This memo collects calculated band gap and formation energy for 17 crystals that contain niobium. The calculations were run with HSE06 in VASP. Unlike the other columns, the mean atomic mass comes from the formula alone, not from the calculations.

| crystal | structure | mean atomic mass (u) | band gap (eV) | formation energy (eV/atom) |
|---|---|---|---|---|
| YNbO4 | I4_1/a | 41.0 | 5.58 | -3.3698 |
| LuNbO4 | I4_1/a | 55.3 | 5.49 | -3.3142 |
| Nb2MoO8 | Cmm2 | 37.3 | 2.64 | -2.4790 |
| NbCu3Te4 | I-42m | 99.2 | 0.48 | -0.2076 |
| NbTlF8 | Amm2 | 44.9 | 3.34 | -2.6363 |
| NbAl3 | I4/mmm | 43.5 | 0.00 | -0.5268 |
| TaNbAs2 | Imm2 | 105.9 | 0.00 | -0.8108 |
| LiNbO3 | R3c | 29.6 | 5.12 | -2.7201 |
| NbBiO4 | I4_1/a | 61.0 | 4.14 | -2.1755 |
| CaNbNO2 | P4mm | 35.8 | 3.35 | -2.3836 |
| NbAg3Te3Se | Ima2 | 109.8 | 1.78 | -0.4143 |
| NaNbO3 | cubic perovskite | 32.8 | 3.00 | -2.6233 |
| NbPt | CsCl type | 144.0 | 0.00 | -0.3254 |
| Mg2NbAlO6 | Fm-3m | 26.4 | 3.16 | -2.5217 |
| KNbO3 | cubic perovskite | 36.0 | 2.87 | -2.6395 |
| ScNbO4 | I4_1/a | 33.6 | 5.05 | -3.2410 |
| NbCo2Ru | P4/mmm | 78.0 | 0.00 | 0.1316 |

- In most cases, a higher formation energy goes together with a smaller band gap.
- Compare NbBiO4 and KNbO3: the formation energy is higher for NbBiO4 (-2.1755 eV/atom as opposed to -2.6395 eV/atom), yet the band gap of NbBiO4 is larger, at 4.14 eV against 2.87 eV.
- The 10 crystals that contain oxygen have a mean band gap of 4.04 eV. For the others, the mean is 0.80 eV.